Values of band gaps for crystals of space group P4mm

Calculations with LDA in FLEUR yield the band gaps of the 11 crystals of space group P4mm in the table. Structural relaxation had been carried out separately, with r2SCAN. The mean atomic mass comes from the formula, not from the calculations.

```
crystal	band gap (eV)	mean atomic mass (u)
TaNbCo3Ru3	0.000	94
CsNbO3	1.568	55
TiTaCo3Ru3	0.000	89
LiNbO3	1.887	30
ScAl2InN4	0.538	34
MnFeNiPt	0.000	91
KNbO3	1.526	36
RbNbO3	1.600	45
Al5Ni3CuRh	0.000	48
Al5Ni3CuIr	0.000	57
NaNbO3	1.683	33
```

A higher mean atomic mass mostly goes with a smaller band gap. A counterexample is CsNbO3, whose mean atomic mass of 55 u is higher than the 34 u of ScAl2InN4, while its band gap, 1.568 eV, is larger than the 0.538 eV found for ScAl2InN4. For the 5 crystals that contain oxygen, the band gap averages 1.653 eV. The remaining crystals average 0.090 eV. The series LiNbO3 1.887 eV, NaNbO3 1.683 eV, KNbO3 1.526 eV, RbNbO3 1.600 eV, CsNbO3 1.568 eV changes one element down a group, but the band gap neither rises nor falls throughout.